## Change in volume per atom and distance to the site's neighbours of point defects in crystals that contain antimony

The table collects PET-OMat-S results from UPET for the change in volume per atom and distance to the site's neighbours of 8 point defects in crystals that contain antimony.

| crystal | crystal structure | defect | change in volume (%) | mean distance to neighbours (Å) |
|---|---|---|---|---|
| Na3SbO4 | P2/c | 12.5% N | 2.177 | 2.04 |
| Mg2CuAgSb2 | R3m | Mn-doped, cell of 24 atoms | 0.464 | 2.74 |
| Al4SbAs2P | R3m | Te-doped, cell of 32 atoms | −0.067 | 2.70 |
| Ga5Sb2AsP2 | R3m | 6.67% Zn | −0.686 | 2.55 |
| AlIn2SbP2 | I-4m2 | Ge-doped, cell of 30 atoms | −1.102 | 2.55 |
| AuSnSb | P2_13 | Ge-doped, cell of 24 atoms | −1.186 | 2.70 |
| Mg3SbAs | Pmm2 | 12.5% Ge | −1.276 | 2.72 |
| LaCuSbO | P4/nmm | 12.5% Ge | −3.287 | 2.42 |

With 2.177 %, Na3SbO4 with 12.5% N tops the table in change in volume per atom, and LaCuSbO with 12.5% Ge comes last with −3.287 %. No consistent trend links the change in volume per atom to the distance to the site's neighbours among the crystals listed.